# Mean nearest-neighbour distance, density of states near the Fermi level, Fermi velocity and degree of spin polarisation near the Fermi level of crystals that contain cobalt

For 11 crystals that contain cobalt we now have mean nearest-neighbour distance, density of states near the Fermi level, Fermi velocity and degree of spin polarisation near the Fermi level, calculated at the r2SCAN level in VASP. They are all in the table.

| crystal | structure | mean nearest-neighbour distance (Å) | DOS within 0.2 eV of the Fermi level (states/eV per atom) | mean Fermi velocity (×10⁵ m/s) | degree of spin polarisation (%) |
|---|---|---|---|---|---|
| CoNi2 | fluorite | 2.3108 | 1.6 | 1.6 | 85.0 |
| FeCo | WC type | 2.4790 | 1.0 | 3.2 | 75.0 |
| NbCo2Pt | Heusler | 2.6240 | 0.9 | 3.6 | 16.3 |
| CoPd | P4/mmm | 2.6451 | 0.8 | 4.3 | 66.8 |
| CoNiPdPt | P2/m | 2.6014 | 0.8 | 3.7 | 62.5 |
| CoH3 | ReO3 type | 1.5547 | 0.8 | 1.8 | 80.9 |
| CdCo2Ge | Heusler | 2.5885 | 0.7 | 4.5 | 32.7 |
| MnCoPdPt | Pmmm | 2.6578 | 0.7 | 4.4 | 53.8 |
| MnCoNiPd | Pmm2 | 2.5237 | 0.5 | 4.6 | 42.9 |
| FeCoPdPt | Pmmm | 2.6509 | 0.5 | 5.2 | 43.3 |
| ZrGaCo2 | Heusler | 2.6094 | 0.4 | 4.0 | 78.0 |

The degree of spin polarisation near the Fermi level of CoNi2 is highest in the table at 85.0 %, while that of NbCo2Pt is lowest at 16.3 %. Degree of spin polarisation near the Fermi level and Fermi velocity tend to move in opposite directions here: where the degree of spin polarisation near the Fermi level is higher, the Fermi velocity is mostly lower. Compare MnCoPdPt with NbCo2Pt: degree of spin polarisation near the Fermi level is 53.8 % and 16.3 %, Fermi velocity is 4.4 ×10⁵ m/s and 3.6 ×10⁵ m/s. So MnCoPdPt has the higher degree of spin polarisation near the Fermi level but the higher Fermi velocity. Among the crystals, 4 contain platinum. Their mean degree of spin polarisation near the Fermi level is 44.0 %, against 65.9 % for the remaining ones.